Calculations with WC in GPAW gave the densities of states near the Fermi level of the 8 crystals that contain tellurium in this table. Before these calculations, the crystal structures were relaxed with PBE+D3(BJ). The mean atomic mass needs no calculation of the crystal. The formula gives it.

```json
[
  {"crystal": "Re2TeSe3 (P3m1)", "mean atomic mass (u)": 122.8, "DOS within 0.2 eV of the Fermi level (states/eV per atom)": 0.8},
  {"crystal": "HfTe2 (CdI2 type)", "mean atomic mass (u)": 144.6, "DOS within 0.2 eV of the Fermi level (states/eV per atom)": 0.3},
  {"crystal": "ZrTeSe (P3m1)", "mean atomic mass (u)": 99.3, "DOS within 0.2 eV of the Fermi level (states/eV per atom)": 0.3},
  {"crystal": "Pt2TeSe2S (Pm)", "mean atomic mass (u)": 118.0, "DOS within 0.2 eV of the Fermi level (states/eV per atom)": 0.3},
  {"crystal": "NbTeSe (P-3m1)", "mean atomic mass (u)": 99.8, "DOS within 0.2 eV of the Fermi level (states/eV per atom)": 1.0},
  {"crystal": "SnTeSe (P-3m1)", "mean atomic mass (u)": 108.4, "DOS within 0.2 eV of the Fermi level (states/eV per atom)": 0.5},
  {"crystal": "ReMoTe4 (P-6m2)", "mean atomic mass (u)": 132.1, "DOS within 0.2 eV of the Fermi level (states/eV per atom)": 0.6},
  {"crystal": "ZrTe2 (CdI2 type)", "mean atomic mass (u)": 115.5, "DOS within 0.2 eV of the Fermi level (states/eV per atom)": 0.3}
]
```

Sorting by density of states near the Fermi level does not sort the crystals by mean atomic mass in any clear way.